**Calculated mean nearest-neighbour distance and minimum direct gap of crystals that contain sulfur**

The table below lists the mean nearest-neighbour distance and minimum direct gap of 11 crystals that contain sulfur, all calculated with PBE in CP2K.

```
crystal,structure,mean nearest-neighbour distance (Å),minimum direct gap (eV)
Ge6Te3Se2S,C2,2.673,0.258
Cd2SeS,R3m,2.603,0.594
BiHS,P4/nmm,2.607,1.098
CdZnS2,P3m1,2.417,1.244
LaLuTl2S4,C2/m,2.847,1.708
Bi2SO2,P-3m1,2.503,1.871
Ga2TeS2,I4_1md,2.383,1.995
Li5PS4Cl2,Amm2,2.246,2.713
Ca2SeS,P-6m2,2.856,2.806
RbYS2,R-3m,2.914,2.971
NaLaSO,P4/nmm,2.577,3.027
```

No clear connection between the minimum direct gap and the mean nearest-neighbour distance emerges from these data. The mean nearest-neighbour distance is largest for RbYS2 (2.914 Å) and smallest for Li5PS4Cl2 (2.246 Å).